## Results for films with (11-20) faces: band gap and ionisation energy

Below are the band gap and ionisation energy of 19 films with (11-20) faces. They were calculated, not measured. The method was r2SCAN+rVV10, and the program was VASP. Before these calculations, all structures were relaxed with PBE.

| crystal | crystal structure | film | band gap (eV) | ionisation energy (eV) |
|---|---|---|---|---|
| MgZrN2(11-20) | R-3m | 4.8 Å | 0.2 | 3.6 |
| Zr2Rh2BiSb(11-20) | R3m | 9.0 Å | 0.3 | 4.1 |
| Bi(11-20) | R-3m | 6.9 Å | 0.3 | 4.7 |
| Ge3Sn(11-20) | R3m | 6.4 Å, H-capped | 1.2 | 4.8 |
| Ca3Se2S(11-20) | P-6m2 | 10.2 Å | 2.5 | 4.9 |
| TiSi3C4(11-20) | P3m1 | 7.8 Å | 1.0 | 4.9 |
| Pb2SeS(11-20) | R-3m | 8.6 Å | 1.5 | 4.9 |
| AlGaAsN(11-20) | R3m | 5.3 Å | 0.8 | 5.1 |
| Al3GaSb3As(11-20) | R3m | 10.8 Å | 0.8 | 5.1 |
| Ga2SbP(11-20) | – | 8 Å, Sb at the surface | 1.5 | 5.2 |
| GaAlSb2(11-20) | P3m1 | 4.4 Å | 1.6 | 5.5 |
| GaP(11-20) | – | 8 Å, P at the surface | 2.0 | 5.8 |
| Mg2BeCd2Te5(11-20) | R3m | 9.0 Å | 2.4 | 5.8 |
| Zn4TeSe2S(11-20) | P3m1 | 8.2 Å | 2.3 | 5.8 |
| AlGa2N3(11-20) | P3m1 | 9.5 Å | 2.1 | 5.9 |
| GaAlN2(11-20) | – | 8 Å, Ga at the surface | 2.4 | 6.0 |
| MgZnO2(11-20) | P3m1 | 9.9 Å | 2.5 | 6.0 |
| Al4InAs2P3(11-20) | R3m | 4.0 Å | 2.4 | 6.0 |
| CsBiF6(11-20) | R-3 | 8.2 Å | 3.5 | 10.1 |

The largest band gap in the table belongs to CsBiF6(11-20), with 3.5 eV. The smallest belongs to MgZrN2(11-20), with 0.2 eV. In most pairs of crystals, the one with the higher ionisation energy also has the larger band gap. An exception appears with GaP(11-20) and Ca3Se2S(11-20). With 5.8 eV, GaP(11-20) has the higher ionisation energy, while Ca3Se2S(11-20) has 4.9 eV. The band gap of GaP(11-20), 2.0 eV, is smaller than the 2.5 eV of Ca3Se2S(11-20).